We calculated the ionisation energy and mean nearest-neighbour distance of 7 films that contain oxygen with PBE+U, using SIESTA 5.4.2. The table shows the results.

```
crystal          crystal structure                    film  ionisation energy (eV)  mean nearest-neighbour distance (Å)
BiVO4(110)                I4_1/amd                  10.5 Å                   7.476                                 1.84
TiO2(010)                     Pnma                   5.7 Å                   7.653                                 1.85
Cu2O(111)                    Pn-3m                   7.5 Å                   4.972                                 1.88
HfTiO4(100)                  I-4m2                   3.9 Å                   7.112                                 1.92
Zr2Ti2SO7(100)                   –   8 Å, S at the surface                   7.200                                 1.98
Zr2Ti2SeO7(100)                  –  8 Å, Se at the surface                   6.956                                 1.99
ZrTiO4(001)                   P2_1                  10.3 Å                   4.130                                 2.00
```

The largest mean nearest-neighbour distance belongs to ZrTiO4(001), at 2.00 Å, while BiVO4(110) has the smallest, at 1.84 Å. As a tendency, the mean nearest-neighbour distance decreases as the ionisation energy increases, so crystals with a higher ionisation energy mostly show a smaller mean nearest-neighbour distance. Compared with Cu2O(111), Zr2Ti2SO7(100) has a higher ionisation energy (7.200 eV against 4.972 eV) but a larger mean nearest-neighbour distance (1.98 Å against 1.88 Å), which runs against the trend.